For 11 crystals of two elements, the density and extinction coefficient at 193 nm were calculated with HSE06. The calculations were done in VASP. The table shows the results. The calculations did not produce the mean atomic mass. It was worked out from the formula.

\begin{tabular}{lrrr}
\hline
crystal & density (g/cm³) & extinction coefficient at 193 nm & mean atomic mass (u) \\
\hline
NaO (P4\_2/mnm) & 2.12 & 0.01 & 19.5 \\
MgP4 (P2\_1/c) & 2.52 & 2.41 & 29.6 \\
Ga2S3 (Cc) & 3.54 & 1.49 & 47.1 \\
MgSe (rock salt) & 4.22 & 2.83 & 51.6 \\
Mg2C3 (Pnnm) & 2.25 & 1.56 & 16.9 \\
KO (P4\_2/mnm) & 2.11 & 0.07 & 27.5 \\
MgAs4 (P2\_1/c) & 4.62 & 2.65 & 64.8 \\
FeSi (P2\_13) & 6.62 & 2.11 & 42.0 \\
LiO (P4\_2/mnm) & 1.96 & 0.22 & 11.5 \\
BeS (P4\_2/mnm) & 2.28 & 0.12 & 20.5 \\
GaAs (wurtzite) & 5.25 & 2.92 & 72.3 \\
\hline
\end{tabular}

Most crystals with a higher extinction coefficient at 193 nm also show a higher density. This does not have to hold for every pair. One exception can be seen when MgSe is compared with FeSi. MgSe has the higher extinction coefficient at 193 nm, 2.83 against 2.11. But its density is lower, 4.22 g/cm³ against 6.62 g/cm³. Among these crystals, the extinction coefficient at 193 nm is highest for GaAs, with 2.92. It is lowest for NaO, with 0.01.